# Crystals that contain lead, computed formation energy, maximum zone-centre phonon frequency without LO shift and elastic constant C13

Calculated formation energy, maximum zone-centre phonon frequency without LO shift and elastic constant C13 for 13 crystals that contain lead follow. Method: PET-OMAD-S, program: UPET. The mass column is derived from the formula alone.

```
crystal        structure  formation energy (eV/atom)  max. phonon at Γ, no LO shift (cm⁻¹)  mean atomic mass (u)  C13 (GPa)
Si4PbC5             P3m1                       0.240                                898.00                    38      61.91
Ge2PbC             P-6m2                       0.664                                615.71                    91      30.89
Cd3Pb3B2C2         P-6m2                       1.190                                490.97                   100      52.01
SiSnPb2P4            I-4                       0.079                                462.97                    86      35.20
Si5Ge6Pb           P-4m2                       0.088                                390.46                    65      51.46
V6GePb             P-6m2                       0.015                                297.06                    73     108.91
Hg3Pb3TeSe2S3       P31m                      -0.194                                283.17                   134      12.74
Ge2SnPb2             R3m                       0.220                                233.02                   136      31.34
Pb4Te2SeS            R3m                      -0.272                                224.85                   149       3.26
Pb8TeSeS6           R-3m                      -0.518                                214.65                   129      42.15
Ag2PbAsP            P4mm                       0.242                                189.84                   106      41.67
Pb3TeSeS            P3m1                      -0.474                                175.78                   143      40.12
Sn2Pb2TeSe3       P4/mmm                      -0.414                                112.03                   127      11.64
```

Elastic constant C13 is highest for V6GePb, at 108.91 GPa, and lowest for Pb4Te2SeS, at 3.26 GPa. The table shows mean atomic mass falling as elastic constant C13 rises. Crystals with a higher elastic constant C13 mostly have a lower mean atomic mass. Pb8TeSeS6 and Ge2PbC break the pattern. Elastic constant C13: 42.15 GPa for Pb8TeSeS6, 30.89 GPa for Ge2PbC. Mean atomic mass: 129 u for Pb8TeSeS6, 91 u for Ge2PbC, so the mean atomic mass of Pb8TeSeS6 is higher.